Electron affinity, mean nearest-neighbour distance, band gap and ionisation energy for a set of films that contain oxygen

For 9 films that contain oxygen, the table gives the electron affinity, mean nearest-neighbour distance, band gap and ionisation energy as calculated with LDA in the unnamed code.

```
crystal          crystal structure    film  electron affinity (eV)  mean nearest-neighbour distance (Å)  band gap (eV)  ionisation energy (eV)
SnSiO4(010)                   Cmmm   6.4 Å                    6.02                                1.831           1.79                   7.815
NaNbO3(11-20)                  R3c   5.4 Å                    2.54                                1.947           3.39                   5.927
LuTaO4(010)                     Pc  15.1 Å                    3.96                                1.956           3.67                   7.625
Sr2ZrTiO6(100)                I4/m   5.6 Å                    2.08                                1.986           3.65                   5.726
Ag2O(111)                    Pn-3m   5.4 Å                    4.88                                2.017           0.76                   5.635
ScInCdO4(11-20)                R3m   5.1 Å                    4.24                                2.019           1.43                   5.674
CdO(10-10)                wurtzite   6.2 Å                    5.63                                2.078           0.59                   6.213
CeO2(100)                 I4_1/amd   4.2 Å                    4.00                                2.116           1.71                   5.712
Bi2SeO2(100)                I4/mmm   7.7 Å                    3.68                                2.294           1.37                   5.047
```

Highest value of mean nearest-neighbour distance: Bi2SeO2(100), 2.294 Å. Lowest value: SnSiO4(010), 1.831 Å. Crystals with a larger mean nearest-neighbour distance mostly have a lower ionisation energy. CdO(10-10) and Sr2ZrTiO6(100) run against this tendency. CdO(10-10) has the larger mean nearest-neighbour distance, 2.078 Å against 1.986 Å, but its ionisation energy, 6.213 eV, is higher than the 5.726 eV of Sr2ZrTiO6(100). For NaNbO3(11-20), the mean nearest-neighbour distance is 1.947 Å and the ionisation energy is 5.927 eV. For LuTaO4(010), these are 1.956 Å and 7.625 eV. The mean nearest-neighbour distance is nearly the same, the ionisation energy clearly is not.